Calculations with rev-vdW-DF2 in CP2K gave the minimum optical phonon frequency, density and maximum zone-centre phonon frequency without LO shift of 7 crystals that contain barium, which are collected in the table.

| crystal | structure | min. optical phonon at Γ (cm⁻¹) | density (g/cm³) | max. phonon at Γ, no LO shift (cm⁻¹) |
|---|---|---|---|---|
| BaPd2P2 | P4/mmm | 87.23 | 6.54 | 297 |
| BaO | P6_3/mmc | 82.44 | 4.93 | 274 |
| BaPbPI | Pmm2 | -34.35 | 4.28 | 254 |
| Ba2Bi2Se5 | P-3m1 | 25.45 | 6.12 | 168 |
| BaPd2Bi2 | P4/mmm | -33.31 | 8.86 | 152 |
| BaSn2 | CdI2 type | 87.57 | 5.66 | 143 |
| BaSn5 | P6/mmm | 30.95 | 6.42 | 119 |

The values of the maximum zone-centre phonon frequency without LO shift and of the density appear unrelated in this table. In the table below, a negative phonon frequency denotes an imaginary frequency. Such a value indicates that the structure is not stable in this form.